For 19 point defects in crystals that contain gallium, the defect formation energy and gap between filled and empty levels were calculated with r2SCAN using the unnamed code, and the results are collected in the table below.

```
crystal      crystal structure                                                     defect  defect formation energy (eV)  gap between filled and empty levels (eV)
Al5GaN6                     Cm          Ga-on-Al antisite (site 3 of 5), cell of 36 atoms                          1.98                                      4.22
Al2GaInO6                   R3                        Al-on-Ga antisite, cell of 40 atoms                         -2.93                                      4.00
CaGa4O7                   C2/c                  O vacancy (site 3 of 4), cell of 23 atoms                          4.56                                      3.09
GaAlAs2                  I-42d                        Ga-on-Al antisite, cell of 40 atoms                          0.34                                      1.70
Sc3Ga2InN6                  Cm          Sc-on-Ga antisite (site 1 of 2), cell of 24 atoms                         -4.03                                      1.58
YGa2N3                    P3m1                                Y vacancy, cell of 23 atoms                          4.56                                      1.11
GaAlSb2                   P3m1                        Al-on-Ga antisite, cell of 36 atoms                         -0.09                                      0.61
LaGaSe2O                Pca2_1                                O vacancy, cell of 39 atoms                          5.89                                      0.57
AlGaIn5N7                  R3m          Al-on-In antisite (site 3 of 5), cell of 42 atoms                         -3.00                                      0.42
AlGa2N3                     Cm                  N vacancy (site 6 of 6), cell of 35 atoms                          5.28                                      0.32
Al3GaO6                     R3                 Al vacancy (site 3 of 3), cell of 39 atoms                         12.83                                      0.19
InGaZnO4                   R3m                        Ga-on-Zn antisite, cell of 28 atoms                          0.06                                      0.00
Ga3InSb3As                Amm2       Sb vacancy (next to 2 Ga and 2 In), cell of 31 atoms                          1.68                                      0.00
GaCuO2                P6_3/mmc                           H interstitial, cell of 33 atoms                          0.84                                      0.00
GaInCdSe4                  I-4                          Li interstitial, cell of 36 atoms                         -0.79                                      0.00
GaIn5Sb2P4                C222                 In vacancy (site 3 of 3), cell of 23 atoms                          3.70                                      0.00
GaSb3Te2Se4                  –  Te-on-Sb antisite (next to 6 Se), sheet, cell of 20 atoms                          1.33                                      0.00
GaInCu2Te4                 I-4                          In interstitial, cell of 33 atoms                          2.24                                      0.00
GaInCu2O4                 C2/m                               Cu vacancy, cell of 31 atoms                          1.14                                      0.00
```

Of the crystals in the table, the Al vacancy in Al3GaO6 has the highest defect formation energy (12.83 eV) and the Sc-on-Ga antisite in Sc3Ga2InN6 the lowest (-4.03 eV). The defect formation energy does not appear to follow the gap between filled and empty levels in any consistent way across this set of crystals.

The defect energies refer to neutral defects, with atoms exchanged with the pure elements.